The data set covers 8 point defects in crystals that contain tantalum. For each of them the maximum shift of a host atom, outward shift of the neighbours and defect formation energy were calculated in UPET 0.3.1 with PET-OMAD-S, and the results are listed in the table.

```
crystal,crystal structure,defect,max. shift of a host atom (Å),mean outward shift of neighbours (Å),defect formation energy (eV)
TaWC,P3m1,"C vacancy, cell of 26 atoms",0.03,0.02,1.9
TiTaAl6,Cmmm,"Al vacancy (site 1 of 3), cell of 31 atoms",0.04,-0.02,2.0
TaW2N3,P-6m2,"N vacancy (next to 3 Ta and 3 W), cell of 23 atoms",0.04,-0.03,2.0
TaRu3,Cu3Au type,"Ru-on-Ta antisite, cell of 32 atoms",0.05,-0.05,0.7
TaNbWP3,P3m1,"P-on-W antisite, cell of 24 atoms",0.06,0.00,2.8
TaWMo,I4mm,"W vacancy, cell of 26 atoms",0.06,-0.02,3.7
TaNbAl12Mo2,Pmmm,"Al vacancy (site 1 of 6), cell of 31 atoms",0.07,-0.04,1.0
Ta2VN3,P3,"V vacancy (3-fold site), cell of 35 atoms",0.09,0.07,4.0
```

Across the table, crystals with a higher defect formation energy tend to have a larger outward shift of the neighbours as well, although the trend is not strict. An example that runs the other way is the W vacancy in TaWMo, whose defect formation energy of 3.7 eV is higher than the 1.9 eV of the C vacancy in TaWC, while its outward shift of the neighbours, -0.02 Å, is smaller than the 0.02 Å found for the C vacancy in TaWC. Among the crystals listed, the largest outward shift of the neighbours belongs to the V vacancy in Ta2VN3 (0.07 Å) and the smallest outward shift of the neighbours to the Ru-on-Ta antisite in TaRu3 (-0.05 Å).

Only neutral defects are included, and their energies are stated for atoms exchanged with the pure elements.